This table holds the formation energy and volume per atom of 17 crystals of space group I4/mcm. The numbers come from HSE06 calculations run in the unnamed plane-wave code. Note the difference: the mean atomic mass is not computed. It is fixed by the formula.

```
crystal	formation energy (eV/atom)	mean atomic mass (u)	volume per atom (Å³)
Ta2Co	-0.056	140	15.2
In2Ir	-0.268	141	20.2
Al5Cu	-0.022	33	16.4
AlPt3	-0.850	153	14.6
Ba3AlO5	-2.560	58	16.8
CoSn2	0.171	99	17.7
AlPd3	-0.803	87	14.6
Al5Rh	-0.552	40	16.4
Pd2B	-0.175	75	11.7
Al2Cu	-0.149	39	14.8
Ir3Ge	-0.217	162	14.1
Hf2Co	-0.066	139	17.9
CoPb2	0.518	158	20.3
Ba3GaO5	-2.237	62	17.1
Ni2B	-0.213	43	8.5
CuAg2	0.094	93	16.3
CoGe2	0.103	68	13.4
```

- Ni2B has the smallest volume per atom of all entries. CoPb2 has the largest volume per atom.
- In this table, volume per atom and mean atomic mass show no clear relation.
- The volume per atom of AlPt3 is 14.6 Å³. That of Al2Cu is 14.8 Å³, almost the same. Still, their mean atomic mass values differ clearly: 153 u and 39 u.